## Fermi velocity and formation energy across crystals that contain calcium

For 12 crystals that contain calcium I calculated the Fermi velocity and formation energy with optB88-vdW, using CP2K, and collected the results below.

| crystal | mean Fermi velocity (×10⁵ m/s) | formation energy (eV/atom) |
|---|---|---|
| CaLa2Sc (P-3m1) | 1.9 | 0.092 |
| CaLa2Ti (P-3m1) | 2.2 | 0.299 |
| CaLa2Zr (P-3m1) | 2.6 | 0.171 |
| CaLa2Hf (P-3m1) | 2.6 | 0.197 |
| CaGe2 (I4/mmm) | 5.4 | -0.282 |
| CaSi2 (I4/mmm) | 6.1 | 0.009 |
| CaCdPt2 (Heusler) | 6.6 | -0.615 |
| CaCd (CsCl type) | 6.8 | -0.419 |
| CaCdPd2 (Heusler) | 7.1 | -0.616 |
| CaHg (CsCl type) | 7.3 | -0.602 |
| CaCdAu2 (Heusler) | 9.1 | -0.637 |
| CaTl (CsCl type) | 9.1 | -0.500 |

Averaged over the 4 crystals that contain lanthanum, the Fermi velocity is 2.3 ×10⁵ m/s. For the rest it is 7.2 ×10⁵ m/s. Crystals with a higher Fermi velocity mostly have a lower formation energy, though not in every case. Compare CaTl and CaCdPd2: CaTl has a Fermi velocity of 9.1 ×10⁵ m/s and CaCdPd2 one of 7.1 ×10⁵ m/s, so CaTl has the higher Fermi velocity. Its formation energy is higher, though: -0.500 eV/atom for CaTl, -0.616 eV/atom for CaCdPd2.